Band gap and mean nearest-neighbour distance of single layers that contain sulfur

What follows are the calculated band gap and mean nearest-neighbour distance of 11 single layers that contain sulfur. The method was PBEsol, and the program was GPAW.

| crystal | band gap (eV) | mean nearest-neighbour distance (Å) |
|---|---|---|
| NbW3Te3Se4S | 0.0 | 2.53 |
| Sn4Te5Se2S | 0.0 | 2.78 |
| Zn2SeS | 0.0 | 2.45 |
| Mn2P2Se5S | 0.0 | 2.25 |
| B2CS | 1.3 | 1.70 |
| Fe2SeS | 0.0 | 2.17 |
| Zr2TaNbSe4S4 | 0.0 | 2.52 |
| Ge8Te4SeS3 | 0.6 | 2.51 |
| ScSnSbS4 | 0.9 | 2.66 |
| Nb2CS2 | 0.0 | 2.32 |
| TaVSn2S8 | 0.0 | 2.44 |

At the top of the mean nearest-neighbour distance scale sits Sn4Te5Se2S, with 2.78 Å. At the bottom sits B2CS, with 1.70 Å. In this table, the mean nearest-neighbour distance and the band gap show no clear relation.